Below are the maximum zone-centre phonon frequency without LO shift, mean nearest-neighbour distance and minimum optical phonon frequency of 6 crystals of space group C2/m. All values come from PBE+D3(BJ) calculations run in VASP 6.6.1.

| crystal | max. phonon at Γ, no LO shift (cm⁻¹) | mean nearest-neighbour distance (Å) | min. optical phonon at Γ (cm⁻¹) |
|---|---|---|---|
| CdHgI4 | 123 | 3.008 | 30.19 |
| InS | 290 | 2.552 | 53.81 |
| ZrSeS | 311 | 2.589 | 65.68 |
| ScAuCl4 | 313 | 2.524 | -97.87 |
| MgZnCl4 | 326 | 2.478 | 92.79 |
| CaMg2Cl6 | 346 | 2.522 | 58.05 |

Where the mean nearest-neighbour distance is larger, the maximum zone-centre phonon frequency without LO shift is mostly lower. ZrSeS departs from this pattern relative to InS. Its mean nearest-neighbour distance is larger, 2.589 Å against 2.552 Å, while its maximum zone-centre phonon frequency without LO shift is higher, 311 cm⁻¹ against 290 cm⁻¹. Where the table gives a negative frequency, the mode is imaginary, and the structure in this form is therefore not stable.